**Maximum atomic spin moments of crystals that contain strontium**

Calculations with LDA+U, performed in VASP, provide the maximum atomic spin moments of the 6 crystals that contain strontium tabulated below. The geometries were not optimized with the present method. They had been relaxed with PBE in advance. The column for mean atomic mass requires no calculation, since it is determined by the chemical formula.

| crystal | structure | max. spin moment of an atom (μB) | mean atomic mass (u) |
|---|---|---|---|
| BaSrCrBiS6 | F-43m | 2.969 | 67.83 |
| SrCo3O4 | Pm-3m | 2.533 | 41.05 |
| SrEu3O4 | Pm-3m | 6.734 | 75.94 |
| BaSrCrBiO6 | F-43m | 1.533 | 58.19 |
| BaSrCrBiSe6 | F-43m | 3.121 | 95.98 |
| SrCu3Ru4O12 | Im-3 | 0.322 | 43.73 |

The crystals SrEu3O4 and SrCu3Ru4O12 mark the two ends of the range in maximum atomic spin moment, with 6.734 μB and 0.322 μB, respectively. Ordering the crystals by mean atomic mass shows that the maximum atomic spin moment mostly follows. Those with a higher mean atomic mass usually have a larger maximum atomic spin moment. Against this tendency, BaSrCrBiO6 has a higher mean atomic mass than SrCo3O4 (58.19 u and 41.05 u) but a smaller maximum atomic spin moment (1.533 μB and 2.533 μB). Descending one group of the periodic table in the series BaSrCrBiO6 1.533 μB, BaSrCrBiS6 2.969 μB, BaSrCrBiSe6 3.121 μB, the maximum atomic spin moment increases at every step.